The surface energy and mean nearest-neighbour distance given below for 15 films with (11-20) faces were obtained from PET-OMAD-S calculations performed with UPET 0.3.1.

| crystal | crystal structure | film | surface energy (J/m²) | mean nearest-neighbour distance (Å) |
|---|---|---|---|---|
| Mg2CdHgTe4(11-20) | P3m1 | 11.4 Å | 0.248 | 2.7590 |
| Li4Ag2PbBi(11-20) | R3m | 7.1 Å | 0.518 | 2.7240 |
| SnPb4TeS4(11-20) | R3m | 4.2 Å | 0.244 | 2.7092 |
| ZnTe(11-20) | wurtzite | 4.2 Å | 0.262 | 2.5636 |
| Al4AuPd(11-20) | R-3m | 4.2 Å | 1.322 | 2.4982 |
| MoP(11-20) | WC type | 9.7 Å | 2.528 | 2.4052 |
| Ti4HgPbC2(11-20) | P-6m2 | 4.7 Å | 2.094 | 2.2529 |
| TiNb4AlC2(11-20) | P-6m2 | 4.6 Å | 2.634 | 2.2485 |
| In2CS(11-20) | R3m | 5.7 Å | 0.905 | 2.2344 |
| NbN(11-20) | WC type | 7.3 Å | 2.859 | 2.1249 |
| TaWC(11-20) | P3m1 | 9.2 Å | 3.611 | 2.0973 |
| MgO(11-20) | P6_3/mmc | 3.5 Å | 1.250 | 1.9725 |
| ScGa2InN4(11-20) | P3m1 | 6.7 Å | 1.395 | 1.9457 |
| TiB2(11-20) | P6/mmm | 9.1 Å | 4.034 | 1.9215 |
| InAlN2(11-20) | R3m | 5.0 Å | 1.660 | 1.8962 |

On the whole, the surface energy tends to be lower where the mean nearest-neighbour distance is larger. MoP(11-20) and MgO(11-20) depart from this trend: MoP(11-20) has the larger mean nearest-neighbour distance (2.4052 Å against 1.9725 Å), yet its surface energy is higher (2.528 J/m² against 1.250 J/m²). Another such case involves TiNb4AlC2(11-20) and ScGa2InN4(11-20). Here TiNb4AlC2(11-20) has the larger mean nearest-neighbour distance (2.2485 Å versus 1.9457 Å), whereas its surface energy (2.634 J/m²) is higher than that of ScGa2InN4(11-20) (1.395 J/m²). The mean nearest-neighbour distance ranges from 1.8962 Å for InAlN2(11-20) to 2.7590 Å for Mg2CdHgTe4(11-20).